The following table contains the calculated substitution energy, distance to the site's neighbours and change in volume per atom for 14 point defects in crystals that contain boron. All values were obtained with PET-OMat-S in UPET.

```
crystal   crystal structure                      defect  substitution energy (eV)  mean distance to neighbours (Å)  change in volume (%)
BC2N                   Pmm2  Se-doped, cell of 32 atoms                     11.81                            1.905                 6.754
AlB2                 P6/mmm  Pb-doped, cell of 54 atoms                      5.07                            2.583                 4.223
Li3BN2             P4_2/mnm  Zn-doped, cell of 24 atoms                      4.91                            1.775                 6.734
GePbB2O6                R-3  Zn-doped, cell of 40 atoms                      4.79                            1.952                 2.519
AlB2P3                 P3m1  Pb-doped, cell of 24 atoms                      3.02                            2.547                 2.523
InBN2                 P-4m2  Pb-doped, cell of 32 atoms                      2.39                            2.186                 1.116
MgScB4                 Pmmm  In-doped, cell of 24 atoms                      1.90                            2.572                 1.407
LaB6                  Pm-3m   C-doped, cell of 28 atoms                      1.34                            1.681                -1.141
Mo3B2                P4/mbm   P-doped, cell of 30 atoms                      0.60                            2.142                 1.900
GaBP2                   R3m  Zn-doped, cell of 28 atoms                      0.43                            2.278                -0.693
InBP2                   R3m  Sn-doped, cell of 28 atoms                      0.28                            2.493                 0.206
Fe5SiB2              I4/mcm  Co-doped, cell of 32 atoms                      0.07                            2.127                -0.108
BPS4                    I-4  Si-doped, cell of 30 atoms                     -0.18                            2.149                 2.981
WB2                P6_3/mmc  Mo-doped, cell of 48 atoms                     -0.40                            2.351                -0.022
```

On the whole, the change in volume per atom and the substitution energy rose together: crystals whose change in volume per atom was larger mostly also had a higher substitution energy. An exception was Si-doped BPS4, whose change in volume per atom of 2.981 % exceeded the 1.116 % of Pb-doped InBN2, while its substitution energy of -0.18 eV was lower than the 2.39 eV of Pb-doped InBN2.

The defects were treated as neutral. Their energies were taken relative to the pure elements as the reservoir for added or removed atoms.